## Notes on minimum optical phonon frequency and electronic permittivity of crystals that contain oxygen

Below are the minimum optical phonon frequency and electronic permittivity for 16 crystals that contain oxygen. All values are my own calculations, done with PBE in Quantum ESPRESSO.

| crystal | structure | min. optical phonon at Γ (cm⁻¹) | electronic relative permittivity |
|---|---|---|---|
| HfO2 | Pca2_1 | 116.2 | 4.888 |
| MgO | Pm-3n | 189.4 | 2.625 |
| Mg3ZnO4 | Cmmm | 144.2 | 3.665 |
| LaYO3 | P3m1 | 112.4 | 4.598 |
| LiGaO2 | R-3m | 186.9 | 3.756 |
| YAsO4 | I4_1/amd | 91.8 | 3.606 |
| TiO2 | Fd-3m | 36.0 | 3.185 |
| Na3IO | Pm-3m | 98.3 | 3.675 |
| Ga2O3 | C2/m | 104.4 | 4.256 |
| NaNO2 | Imm2 | 119.6 | 2.203 |
| KO | P-62m | 97.1 | 2.539 |
| SrTiO3 | Imma | -139.3 | 6.294 |
| MgCdPb2O4 | Pm | 46.6 | 4.783 |
| TiSi2O6 | C222 | -45.6 | 2.759 |
| HfSi3O8 | C2/m | 50.4 | 3.953 |
| SiGe3O8 | C2/m | 170.3 | 4.279 |

There is no clear tendency linking minimum optical phonon frequency and electronic permittivity among these entries. The minimum optical phonon frequency ranges from -139.3 cm⁻¹ for SrTiO3 to 189.4 cm⁻¹ for MgO. I list imaginary phonon frequencies as negative numbers here. Wherever one appears, the structure is not stable as it stands.